Table of effective electron mass and band gap for crystals that contain tantalum

Below are 8 crystals that contain tantalum. Their effective electron mass and band gap were computed at the LDA level with FLEUR. All crystal structures had been optimized with PBEsol before the calculations. The mean atomic masses require no calculation. They are taken from the formulas.

```
crystal           structure  mean atomic mass (u)  electron mass (mₑ)  band gap (eV)
TaSbN2O                Fmmm                    69               0.209           0.30
TaSbO4                 Cmmm                    61               0.394           0.79
TaFeSb         half-Heusler                   120               0.331           0.83
Cs2TaNbO6            P4/mmm                    64               0.400           1.32
TaAgO3     cubic perovskite                    67               0.321           1.52
KTaO3      cubic perovskite                    54               0.383           2.07
K2TaSbO6              Fm-3m                    48               0.363           2.54
Li2TaSbO6               R-3                    41               0.643           3.02
```

Look at the column for the effective electron mass. Its largest entry, 0.643 mₑ, is that of Li2TaSbO6. Its smallest entry, 0.209 mₑ, is that of TaSbN2O. Compare any two crystals in the table. In most cases, the one with the higher mean atomic mass has the smaller effective electron mass. An example against the trend is Cs2TaNbO6 compared with K2TaSbO6. With 64 u against 48 u, Cs2TaNbO6 has the higher mean atomic mass. Its effective electron mass, however, is larger: 0.400 mₑ against 0.363 mₑ. A calculation like this cannot settle whether a crystal can be made. Several of the crystals here exist only on paper.